## Calculated band gap and Poisson's ratio for crystals that contain thallium

For 10 crystals that contain thallium, the band gap and Poisson's ratio were calculated with PBEsol using the unnamed code, and the results are given below. Calculations of this kind did not show whether all of these crystals can be made, and some exist only on paper.

<table>
<tr><th>crystal</th><th>band gap (eV)</th><th>Poisson's ratio</th></tr>
<tr><td>NbTlO4 (P2/c)</td><td>2.185</td><td>0.35</td></tr>
<tr><td>KTlAs2F12 (P-1)</td><td>4.708</td><td>0.29</td></tr>
<tr><td>Ga2Tl2Te3Se (Fmm2)</td><td>0.229</td><td>0.27</td></tr>
<tr><td>TlCd2AgSe4 (I-42m)</td><td>0.000</td><td>0.37</td></tr>
<tr><td>TlCuTe2 (I-42d)</td><td>0.000</td><td>0.33</td></tr>
<tr><td>Tl2CuAuO2 (C2/m)</td><td>0.701</td><td>0.41</td></tr>
<tr><td>TlAgSe2 (I-42d)</td><td>0.000</td><td>0.38</td></tr>
<tr><td>Zr2TlC (P6_3/mmc)</td><td>0.000</td><td>0.23</td></tr>
<tr><td>TlAg2I3 (Cmcm)</td><td>2.022</td><td>0.32</td></tr>
<tr><td>TlBiS2 (P6_3/mmc)</td><td>0.322</td><td>0.30</td></tr>
</table>

At 0.41, Tl2CuAuO2 showed the highest Poisson's ratio of the table. Zr2TlC showed the lowest Poisson's ratio, at 0.23. No clear relation between Poisson's ratio and band gap was seen in this table.